For 12 point defects in crystals that contain nitrogen, the change in volume per atom, distance to the site's neighbours and density of states near the Fermi level were calculated with VASP at the PBE level and are given in the table.

| crystal | crystal structure | defect | change in volume (%) | mean distance to neighbours (Å) | DOS within 0.4 eV of the Fermi level (states/eV per atom) |
|---|---|---|---|---|---|
| NbMoN2 | P3m1 | 25% Se | 14.76 | 2.671 | 0.51 |
| In4SbP2N | P-4m2 | Ge-doped, cell of 32 atoms | 0.78 | 2.590 | 0.15 |
| Hf2CN | R-3m | S-doped, cell of 28 atoms | 3.29 | 2.476 | 0.24 |
| HfNbCN | P4/mmm | 25% P | 6.38 | 2.474 | 0.29 |
| HfTi2N3 | Immm | 6.67% P | 3.99 | 2.373 | 0.45 |
| Zr2HfTiN4 | R3m | O-doped, cell of 32 atoms | 0.30 | 2.317 | 0.36 |
| Hf2TiNbN4 | Pmn2_1 | 12.5% Na | -0.16 | 2.304 | 0.29 |
| Zr2Hf3C2N3 | R3m | 16.7% Ta | -0.88 | 2.279 | 0.24 |
| NbCrN | P4/nmm | 12.5% Cu, −1.2% biaxial strain in the (001) plane | 0.59 | 2.269 | 0.45 |
| Nb4C3N | P-6m2 | 25% W | -2.51 | 2.216 | 0.53 |
| TaMoN2 | P3m1 | 25% C | 1.36 | 2.211 | 0.35 |
| Ti2NCl | P-6m2 | O-doped, cell of 36 atoms | 0.03 | 2.209 | 0.59 |

A larger distance to the site's neighbours usually goes together with a larger change in volume per atom in this table. This does not hold for Hf2TiNbN4 with 12.5% Na and TaMoN2 with 25% C: Hf2TiNbN4 with 12.5% Na has the larger distance to the site's neighbours of the two, 2.304 Å compared with 2.211 Å, while its change in volume per atom of -0.16 % is smaller than the 1.36 % of TaMoN2 with 25% C. The distance to the site's neighbours is largest for NbMoN2 with 25% Se (2.671 Å) and smallest for O-doped Ti2NCl (2.209 Å).